# Calculated minimum direct gap and electron affinity for single layers that contain sulfur

This table lists the minimum direct gap and electron affinity of 11 single layers that contain sulfur. All values were calculated with PBE in GPAW 26.7.0. We did not relax the structures with the same method. That step was done with PBEsol.

| crystal | minimum direct gap (eV) | electron affinity (eV) |
|---|---|---|
| Al6Se5S | 2.073 | 3.9 |
| HfS3 | 1.139 | 4.8 |
| WMo2S6 | 1.726 | 4.1 |
| Zr4Se3S5 | 0.614 | 5.3 |
| SbAsTe2S | 0.776 | 4.2 |
| GaSbS3 | 1.859 | 4.7 |
| GeSnSe2S2 | 0.688 | 5.6 |
| PtSeS | 1.676 | 4.4 |
| Zr2HfS6 | 1.122 | 5.3 |
| ZrHf2TiS8 | 0.599 | 5.6 |
| ZrHfSn2S8 | 0.226 | 6.3 |

The electron affinity and the minimum direct gap mostly move in opposite directions here. Where the electron affinity is larger, the minimum direct gap is usually smaller. Take HfS3 and SbAsTe2S. The electron affinity of HfS3 is larger, 4.8 eV against 4.2 eV. But its minimum direct gap is larger, 1.139 eV against 0.776 eV. The mean minimum direct gap is 0.640 eV for the 4 crystals that contain zirconium. It is 1.420 eV for all the others. The minimum direct gap spans a range from 0.226 eV for ZrHfSn2S8 to 2.073 eV for Al6Se5S.